**Calculated maximum gap near the Fermi level, change in volume per atom and distance to the site's neighbours of oxygen-doped crystals**

This table gives calculated maximum gap near the Fermi level, change in volume per atom and distance to the site's neighbours for 18 oxygen-doped crystals. The method is PBEsol, and the program is the unnamed code.

| crystal | crystal structure | defect | max. gap near the Fermi level (eV) | change in volume (%) | mean distance to neighbours (Å) |
|---|---|---|---|---|---|
| Li4HN | I4_1/a | O-doped, cell of 60 atoms | 1.96 | -0.3 | 2.06 |
| CaCu2S2 | P-3m1 | O-doped, cell of 45 atoms | 1.14 | 0.7 | 2.41 |
| InAlN2 | Cm | O-doped, cell of 36 atoms | 0.89 | 0.6 | 2.08 |
| CsHClF | Ima2 | O-doped, cell of 32 atoms | 3.43 | -1.2 | 1.03 |
| Si3N4 | P6_3/m | O-doped, cell of 42 atoms | 3.96 | 0.4 | 1.80 |
| GaAlN2 | P3m1 | O-doped, cell of 48 atoms | 2.31 | 0.8 | 1.97 |
| YAl2N3 | P2_1/m | O-doped, cell of 24 atoms | 1.41 | -1.2 | 2.26 |
| SiC | zinc blende | O-doped, cell of 54 atoms | 1.20 | -0.2 | 2.01 |
| Al2GaInN4 | P-42m | O-doped, cell of 32 atoms | 1.61 | 0.9 | 2.05 |
| Sc2GaIn2N5 | R3m | O-doped, cell of 40 atoms | 0.99 | 0.0 | 2.31 |
| HfTiN2F2 | Pm | O-doped, cell of 24 atoms | 1.71 | -0.9 | 2.08 |
| SiGe5N8 | I-4 | O-doped, cell of 28 atoms | 1.46 | 1.5 | 1.93 |
| Y3ScAl4In4N12 | P3m1 | O-doped, cell of 24 atoms | 1.49 | -0.3 | 2.34 |
| Sc3AlInN5 | Cm | O-doped, cell of 30 atoms | 0.97 | -0.2 | 2.27 |
| GaN | I-4m2 | O-doped, −2.4% biaxial strain in the (001) plane, cell of 32 atoms | 1.50 | 0.8 | 2.00 |
| LiGe2N3 | Cmc2_1 | O-doped, cell of 36 atoms | 2.49 | 1.2 | 1.88 |
| CuBS2 | I-42d | O-doped, cell of 32 atoms | 1.64 | -1.0 | 1.42 |
| Al5GaN6 | P3m1 | O-doped, cell of 48 atoms | 2.86 | 0.8 | 1.95 |

In general, the distance to the site's neighbours is smaller where the maximum gap near the Fermi level is larger, though not in every case. O-doped Li4HN and O-doped SiGe5N8 go against the tendency. With 1.96 eV against 1.46 eV, the maximum gap near the Fermi level of O-doped Li4HN is larger, while its distance to the site's neighbours, 2.06 Å, is larger than that of O-doped SiGe5N8, 1.93 Å. The trend also fails for O-doped Y3ScAl4In4N12 relative to O-doped InAlN2. Although its maximum gap near the Fermi level is larger (1.49 eV versus 0.89 eV), O-doped Y3ScAl4In4N12 has a distance to the site's neighbours of 2.34 Å, which is larger than the 2.08 Å of O-doped InAlN2. The largest distance to the site's neighbours belongs to O-doped CaCu2S2 (2.41 Å), the smallest distance to the site's neighbours to O-doped CsHClF (1.03 Å).